Crystals that contain strontium compared by Drude plasma energy, product of resistivity and mean free path and formation energy

This section collects Drude plasma energy, product of resistivity and mean free path and formation energy for 6 crystals that contain strontium. The values are results of PBEsol calculations carried out with the unnamed plane-wave code.

| crystal | Drude plasma energy (eV) | resistivity × mean free path (×10⁻¹⁶ Ω m²) | formation energy (eV/atom) |
|---|---|---|---|
| SrMgSi (P-6m2) | 2.09 | 33.0 | -0.26 |
| SrIn2 (P6_3/mmc) | 2.13 | 69.4 | -0.51 |
| SrIrGe3 (I4mm) | 4.05 | 19.7 | -0.58 |
| NaSr (CsCl type) | 4.42 | 16.7 | 0.03 |
| SrPt2 (cubic Laves) | 4.56 | 11.7 | -0.84 |
| SrCd4 (I4/mmm) | 6.41 | 11.0 | -0.24 |

At the upper end of the formation energy column stands NaSr with 0.03 eV/atom. At the lower end stands SrPt2 with -0.84 eV/atom. In this table, the formation energy and the product of resistivity and mean free path show no clear relation to each other.